We calculated the band gaps of 8 crystals that contain scandium with r2SCAN, using the unnamed code. The results are given in the table. The mean atomic mass needs no calculation. It follows from the formula.

<table>
<tr><th>crystal</th><th>structure</th><th>band gap (eV)</th><th>mean atomic mass (u)</th></tr>
<tr><td>YScF6</td><td>C2</td><td>6.5</td><td>31.0</td></tr>
<tr><td>ScPO4</td><td>I4_1/amd</td><td>5.2</td><td>23.3</td></tr>
<tr><td>ScCoO3</td><td>R-3c</td><td>1.1</td><td>30.4</td></tr>
<tr><td>Sc3AlN4</td><td>I4/mmm</td><td>0.8</td><td>27.2</td></tr>
<tr><td>Sc5As4Se</td><td>I4/m</td><td>0.0</td><td>60.3</td></tr>
<tr><td>KScCuO3</td><td>Imm2</td><td>0.0</td><td>32.6</td></tr>
<tr><td>ScZrAg6</td><td>P-6m2</td><td>0.0</td><td>97.9</td></tr>
<tr><td>Sc3Al3Ga2Ru</td><td>P-62m</td><td>0.0</td><td>50.7</td></tr>
</table>

There is a tendency for the band gap to decrease as the mean atomic mass increases. Compare YScF6 and Sc3AlN4. The mean atomic mass is 31.0 u for YScF6 and 27.2 u for Sc3AlN4. The band gap of YScF6, 6.5 eV, is nevertheless larger than that of Sc3AlN4, 0.8 eV. YScF6 and ScCoO3 are close in mean atomic mass (31.0 u, 30.4 u) but not in band gap (6.5 eV, 1.1 eV).